## Crystals of space group P4/mmm, with density of states near the Fermi level, minimum optical phonon frequency and formation energy

We calculated the density of states near the Fermi level, minimum optical phonon frequency and formation energy of 10 crystals of space group P4/mmm with revPBE, using SIESTA. The table collects the results. The column with the mean atomic mass needs no calculation. The formula fixes it.

```
crystal   DOS within 0.2 eV of the Fermi level (states/eV per atom)  mean atomic mass (u)  min. optical phonon at Γ (cm⁻¹)  formation energy (eV/atom)
ReWO6                                                          0.17                  58.3                               30                       -1.89
ZrHfN2                                                         0.32                  74.4                              171                       -1.80
HfTiN2                                                         0.43                  63.6                              193                       -1.78
CrWO6                                                          0.44                  41.5                             -567                       -1.62
Al2NiRh                                                        0.45                  53.9                              156                       -0.86
TiTaC2                                                         0.30                  63.2                              234                       -0.86
HfTaC2                                                         0.27                  95.9                              154                       -0.85
TaCrC2                                                         0.41                  64.2                              159                       -0.27
CsHg4As3                                                       0.26                 145.0                               19                       -0.25
ZnNiRu2                                                        1.40                  81.6                              118                        0.13
```

The minimum optical phonon frequency ranges from -567 cm⁻¹ for CrWO6 up to 234 cm⁻¹ for TiTaC2. Sorting by formation energy does not bring the minimum optical phonon frequency into any clear order.

One thing to read off this table: a negative frequency here is an imaginary frequency written with a minus sign. Where one appears, the structure is not stable in this form.